**Crystals of space group Cm and their Debye temperatures**

We calculated the Debye temperatures of 17 crystals of space group Cm with PET-OMAD-S in UPET. The results are collected in the table below. Unlike the other columns, the mean atomic mass is fixed by the formula and needs no calculation.

```
crystal      elastic Debye temperature (K)  mean atomic mass (u)
Na2MgSnSe3S                          145.1                    57
Zn2Cd3HgTe6                          165.7                   120
SbAs3Te5Se                           189.8                   106
KNa3Ag8S6                            199.2                    65
Al2In3SbAs4                          256.9                    82
Al2CuAg                              329.5                    56
Al3In3AsP5                           342.0                    55
Al5Ga3As4P4                          361.8                    48
Mg5TeSe3S                            371.6                    52
GaB2SbN2                             394.2                    40
YGaN2                                398.3                    47
WSiC2                                469.2                    59
InAlN2                               522.5                    42
Zr3Nb3CN5                            628.5                    53
YScAlN3                              708.3                    34
Y3Sc4N7                              725.6                    39
B2PN                                1194.1                    17
```

Of all crystals in the table, B2PN has the highest Debye temperature and Na2MgSnSe3S the lowest. When the crystals are compared by Debye temperature, those with a higher Debye temperature mostly have a lower mean atomic mass. Compare WSiC2 and Al5Ga3As4P4. WSiC2 has the higher Debye temperature, 469.2 K against 361.8 K. Its mean atomic mass, however, is higher: 59 u against 48 u. A further exception is Zr3Nb3CN5 compared with GaB2SbN2. The Debye temperature of Zr3Nb3CN5 is higher (628.5 K versus 394.2 K), while its mean atomic mass is higher (53 u versus 40 u). Averaged over the 7 crystals that contain nitrogen, the Debye temperature is 653.1 K. Averaged over the rest, it is 283.1 K.